### The mean nearest-neighbour distance and density of crystals that contain titanium

Calculations with rigid-ion Morse, performed in LAMMPS 22 Jul 2025, provide the mean nearest-neighbour distance and density of 10 crystals that contain titanium, which are shown in the table.

| crystal | structure | mean nearest-neighbour distance (Å) | density (g/cm³) |
|---|---|---|---|
| ZrTiSn2O8 | I-4 | 1.9367 | 6.2 |
| Ti2GeSnO8 | Immm | 1.9393 | 5.4 |
| ZrTiO4 | I4_1/a | 1.8725 | 5.1 |
| TiZnO3 | I4/mcm | 1.9776 | 5.1 |
| Li2TiCoO4 | C2/m | 1.9961 | 4.1 |
| BaTiSi3O9 | P-6c2 | 1.7041 | 3.6 |
| Mg2TiO4 | P-3m1 | 1.8632 | 3.2 |
| Mg4TiSiO8 | P3m1 | 1.7961 | 3.2 |
| TiSnO4 | F-43m | 1.8052 | 2.5 |
| Ti3SnO8 | P3m1 | 1.7925 | 2.2 |

As a rule, though not without exceptions, the crystals whose density is higher are also those whose mean nearest-neighbour distance is larger. A case that does not fit is that of ZrTiSn2O8 and Li2TiCoO4. The density is 6.2 g/cm³ for ZrTiSn2O8 and 4.1 g/cm³ for Li2TiCoO4, and the mean nearest-neighbour distance is 1.9367 Å and 1.9961 Å, so the crystal with the higher density here has the smaller mean nearest-neighbour distance. In this set, ZrTiSn2O8 stands at the top in density, with 6.2 g/cm³, and Ti3SnO8 at the bottom, with 2.2 g/cm³.